# Calculated minimum direct gap, formation energy, effective electron mass and effective hole mass of crystals that contain cadmium

Listed below are 12 crystals that contain cadmium with their minimum direct gap, formation energy, effective electron mass and effective hole mass. The values were calculated in the unnamed code at the r2SCAN level.

```
crystal,structure,minimum direct gap (eV),formation energy (eV/atom),electron mass (mₑ),hole mass (mₑ)
CdCuAgSiTe4,I-4,0.62,-0.226,0.085,0.2
Zn2CdTe2Se,Cm,1.23,-0.627,0.106,0.2
Cd5Te2Se2S,R3m,0.52,-0.666,0.093,0.2
AlGaCdSe4,I-4,2.39,-0.863,0.186,1.0
Zn4CdSe2S3,R3m,1.84,-0.887,0.158,0.4
Mg2Cd2TeS3,P3m1,0.84,-1.108,0.201,0.4
Mg2Cd2TeS3,R3m,0.78,-1.122,0.192,0.3
In2CdF4,I4/mmm,2.93,-1.984,0.492,2.3
MgCdO2,I-42d,1.67,-2.003,0.273,1.0
Cd2P2O7,C2/m,4.30,-2.124,0.422,1.5
CdSi2SnO7,C2,3.82,-2.407,0.381,1.8
ZnAl3GaCdO8,R3m,3.54,-2.562,0.323,1.1
```

In most cases, a higher formation energy went with a smaller effective electron mass. The tendency did not hold for In2CdF4 and ZnAl3GaCdO8. In2CdF4 had a formation energy of −1.984 eV/atom and an effective electron mass of 0.492 mₑ, while ZnAl3GaCdO8 had −2.562 eV/atom and 0.323 mₑ, so the higher formation energy came with the larger effective electron mass.

Splitting the table into the 4 crystals that contain oxygen and the rest gave mean formation energies of −2.274 eV/atom and −0.935 eV/atom. Although In2CdF4 and MgCdO2 were almost equal in formation energy (−1.984 eV/atom and −2.003 eV/atom), their effective electron mass was not: 0.492 mₑ for In2CdF4 and 0.273 mₑ for MgCdO2. Of the crystals in the table, CdCuAgSiTe4 had the highest formation energy, at −0.226 eV/atom, and ZnAl3GaCdO8 the lowest, at −2.562 eV/atom.